Results for crystals that contain cobalt: quasiparticle mass enhancement and maximum lasting d-shell moment

For 14 crystals that contain cobalt, the quasiparticle mass enhancement and maximum lasting d-shell moment were calculated with PBEsol+DMFT using w2dynamics 1.1.5 on the bands of Quantum ESPRESSO 7.5 and are given below. Before the calculations, each crystal structure was relaxed with PBEsol. The calculations assume a paramagnet at 600 K.

```
crystal      structure  mass enhancement  max. lasting moment of a d shell (μB)
Co3P4             Immm               1.3                                    0.2
LaCo2Ge2        I4/mmm               1.4                                    0.3
CoPb            P6/mmm               1.5                                    0.3
YCo2       cubic Laves               1.6                                    0.3
VCo2              Immm               1.6                                    0.3
Fe5Co            P-62m               1.6                                    0.4
CaCoNiSn2        I-4m2               1.6                                    0.5
Ti3CoS6            R-3               1.7                                    0.7
FeCo              Amm2               1.8                                    0.7
Co2Ni           I4/mmm               2.2                                    0.8
CoNi2        CdI2 type               2.3                                    0.9
Co3Ni5            P2/m               2.5                                    1.1
Mn5CoSi6          Immm               2.6                                    1.2
FeCo8           I4/mmm               2.3                                    1.7
```

With 1.7 μB, FeCo8 shows the largest maximum lasting d-shell moment. Co3P4 shows the smallest, with 0.2 μB. Crystals with a larger quasiparticle mass enhancement tend to have a larger maximum lasting d-shell moment as well. The trend does not hold for Co3Ni5 and FeCo8. Although the quasiparticle mass enhancement of Co3Ni5 is larger (2.5 versus 2.3), its maximum lasting d-shell moment, 1.1 μB, is smaller than that of FeCo8, 1.7 μB.